Calculations with EAM in LAMMPS supplied the density and volume per atom for the 18 crystals of space group Im-3m listed here. Mean atomic masses follow from the chemical formulas and are therefore not computed quantities.

| crystal | density (g/cm³) | mean atomic mass (u) | volume per atom (Å³) |
|---|---|---|---|
| Al4Co3Ni | 6.29 | 42.93 | 11.33 |
| Au3W5 | 18.50 | 188.76 | 16.94 |
| Ti5W3 | 9.75 | 98.86 | 16.84 |
| W3Mo5 | 13.52 | 128.91 | 15.83 |
| Fe7Co | 8.02 | 56.23 | 11.64 |
| CoW7 | 17.96 | 168.23 | 15.56 |
| Au5W3 | 18.66 | 192.05 | 17.09 |
| Ta5W3 | 17.73 | 182.03 | 17.05 |
| Au7W | 18.76 | 195.33 | 17.29 |
| Al12AgAu3 | 6.32 | 63.91 | 16.80 |
| Au7Mo | 17.83 | 184.34 | 17.17 |
| Fe7Pd | 8.58 | 62.17 | 12.03 |
| Al4NiPt3 | 10.76 | 93.98 | 14.51 |
| Zr3Cu4Pd | 8.42 | 79.28 | 15.63 |
| TaAu7 | 18.38 | 194.97 | 17.62 |
| ZrCu4Pd3 | 9.67 | 83.08 | 14.26 |
| Fe5Mo3 | 8.97 | 70.88 | 13.12 |
| TiW7 | 17.27 | 166.84 | 16.04 |

The largest volume per atom in the table belongs to TaAu7 (17.62 Å³), the smallest to Al4Co3Ni (11.33 Å³). Read row by row, the table suggests that the volume per atom mostly follows the mean atomic mass upward. The trend fails for CoW7 against Al12AgAu3: CoW7 leads in mean atomic mass (168.23 u against 63.91 u), but its volume per atom is smaller (15.56 Å³ against 16.80 Å³). One more counterexample is found in Al4NiPt3 and Zr3Cu4Pd. Even though Al4NiPt3 has the higher mean atomic mass of the two (93.98 u versus 79.28 u), the volume per atom of Al4NiPt3 is smaller, at 14.51 Å³ compared with 15.63 Å³. Averaged over the 3 crystals that contain iron, the volume per atom is 12.26 Å³. For the remainder, the average is 16.00 Å³.